**Table of density and volume per atom, crystals that contain tellurium**

Calculated values of density and volume per atom follow for 10 crystals that contain tellurium. Method: PBE. Program: VASP 6.6.1. The calculations do not give the mean atomic mass. The formula fixes it.

```
crystal   structure  mean atomic mass (u)  density (g/cm³)  volume per atom (Å³)
BiTe          P-3m1                   168            7.756                  36.0
SrTiTe2        R-3m                    98            5.633                  28.8
WTe4          I-43m                   139            5.611                  41.1
NbSnTe4      P6/mmm                   120            7.434                  26.9
Si3Sb2Te       Cmmm                    76            5.029                  25.1
BiTe             Cm                   168            8.419                  33.2
Ti2SnTe3      P-4m2                   100            6.951                  23.8
MoTe2     CdI2 type                   117            6.967                  27.9
Zn3CdTe4         P1                   102            5.448                  31.2
Zr3GeTe4      P-6m2                   107            5.554                  32.0
```

Sorting by mean atomic mass roughly sorts by density too. A higher mean atomic mass mostly means a higher density. WTe4 and Ti2SnTe3 do not fit. With 139 u against 100 u, WTe4 has the higher mean atomic mass. Its density, 5.611 g/cm³, is nonetheless lower than that of Ti2SnTe3, 6.951 g/cm³. WTe4 has the heavier atoms but is still the less dense of the two. Its atoms take up more room: 41.1 Å³ per atom against 23.8 Å³ for Ti2SnTe3. Density is mean atomic mass over volume per atom, so this accounts for the difference. The density of BiTe (Cm) is the highest in the set (8.419 g/cm³). The density of Si3Sb2Te is the lowest (5.029 g/cm³).